Calculated minimum optical phonon frequency, elastic constant C13, Debye temperature and elastic constant C12 of crystals of space group P-4m2

The table below lists the minimum optical phonon frequency, elastic constant C13, Debye temperature and elastic constant C12 of 11 crystals of space group P-4m2, all calculated with PET-OMat-S in UPET 0.3.1.

| crystal | min. optical phonon at Γ (cm⁻¹) | C13 (GPa) | elastic Debye temperature (K) | C12 (GPa) |
|---|---|---|---|---|
| AlInB2N4 | 132 | 152.18 | 822.10 | 60.25 |
| Li12MoTeN8 | 158 | 31.56 | 708.71 | 39.87 |
| Si14GeSn | 92 | 52.65 | 523.20 | 26.92 |
| NbSiC2 | 202 | 148.84 | 436.35 | 90.72 |
| TaSiC2 | 202 | 152.12 | 391.49 | 83.51 |
| Y4MnFe3Si4 | 57 | 60.83 | 382.29 | 49.70 |
| Li2FeCoAs2 | 142 | 38.57 | 355.19 | 31.89 |
| Fe3Co2Pt3 | 80 | 95.90 | 321.21 | 130.44 |
| Ga2SbAs | 65 | 35.93 | 277.00 | 18.36 |
| PtSnS4 | 50 | 29.66 | 265.31 | 17.22 |
| In4SbP2N | 38 | 48.25 | 242.19 | 38.74 |

If we order the crystals by minimum optical phonon frequency, the Debye temperature mostly increases along the list, so a higher minimum optical phonon frequency tends to come with a higher Debye temperature. A case that runs against it is TaSiC2, whose minimum optical phonon frequency of 202 cm⁻¹ exceeds the 132 cm⁻¹ of AlInB2N4, while its Debye temperature of 391.49 K is lower than the value for AlInB2N4, 822.10 K. Once more the tendency fails for Li2FeCoAs2 and Si14GeSn. Of the two, Li2FeCoAs2 shows the higher minimum optical phonon frequency, 142 cm⁻¹ against 92 cm⁻¹, but Li2FeCoAs2's Debye temperature of 355.19 K is lower than the value of 523.20 K obtained for Si14GeSn. If we split the table, the 3 crystals that contain nitrogen come to a mean Debye temperature of 591.00 K, and the remaining ones to 369.00 K. Of all the crystals in the table, AlInB2N4 has the highest Debye temperature, 822.10 K, and In4SbP2N the lowest, 242.19 K.